Formation energy and lattice parameter a across crystals of space group P-6m2 that contain sulfur

We run PBE+D3(BJ) calculations in VASP 6.6.1 on 18 crystals of space group P-6m2 that contain sulfur and collect their formation energy and lattice parameter a in the table below. One column is not a calculated result: the mean atomic mass, which we read off the formula.

| crystal | mean atomic mass (u) | formation energy (eV/atom) | a (Å) |
|---|---|---|---|
| VSbS4 | 50.16 | -0.40 | 3.344 |
| TiW3Se4S4 | 86.96 | -0.82 | 3.251 |
| VCrS4 | 38.53 | -0.89 | 3.069 |
| ZrMo3S8 | 52.96 | -1.05 | 3.239 |
| TaNbTe2S2 | 98.86 | -0.72 | 3.448 |
| NbVW2Se4S4 | 79.64 | -0.81 | 3.255 |
| HfMo3S8 | 60.24 | -1.07 | 3.235 |
| BiSbS4 | 76.50 | -0.02 | 3.751 |
| GaTlSeS | 96.28 | -0.35 | 3.884 |
| PtMoTe2S2 | 101.73 | -0.07 | 3.479 |
| PtTeS | 118.25 | 0.00 | 3.592 |
| ZrMoS4 | 52.57 | -1.15 | 3.336 |
| HfW3Se4S4 | 97.84 | -0.85 | 3.301 |
| HfWSe2S2 | 97.40 | -0.91 | 3.371 |
| NaGaS2 | 39.21 | -0.28 | 3.651 |
| WTeS | 114.50 | -0.43 | 3.312 |
| VSeS | 53.99 | -0.83 | 3.210 |
| HfNbMo2S8 | 59.98 | -1.11 | 3.275 |

- When the formation energy goes up, the lattice parameter a mostly goes up with it.
- VSeS breaks this: its formation energy is -0.83 eV/atom against -1.15 eV/atom for ZrMoS4, so it has the higher formation energy, yet its lattice parameter a of 3.210 Å is smaller than the 3.336 Å of ZrMoS4.
- Averaging the lattice parameter a over the 4 crystals that contain vanadium gives 3.220 Å. Over the remaining crystals it gives 3.438 Å.